The table lists the elastic constant C33, Debye temperature and isotopically pure lattice thermal conductivity at 300 K of 6 crystals of space group P-3m1, as calculated with PET-OMat-S in UPET.

| crystal | C33 (GPa) | elastic Debye temperature (K) | lattice thermal conductivity at 300 K, single isotopes (W/(m K)) |
|---|---|---|---|
| NaLi2LaBi2 | 53.9 | 223.64 | 2 |
| SrMg2Bi2 | 55.5 | 195.96 | 3 |
| CaMg2As2 | 84.2 | 372.20 | 5 |
| NaIrS2 | 90.6 | 304.78 | 14 |
| KIrS2 | 100.9 | 312.66 | 17 |
| Sc2AlN3 | 449.4 | 858.76 | 17 |

Where the elastic constant C33 is higher, the Debye temperature is mostly higher too. Against the trend, a higher elastic constant C33 is found for SrMg2Bi2 than for NaLi2LaBi2 (55.5 GPa and 53.9 GPa), whereas the Debye temperature of SrMg2Bi2 is lower: 195.96 K, compared with 223.64 K. The lowest Debye temperature was calculated for SrMg2Bi2 and the highest for Sc2AlN3, with values of 195.96 K and 858.76 K respectively.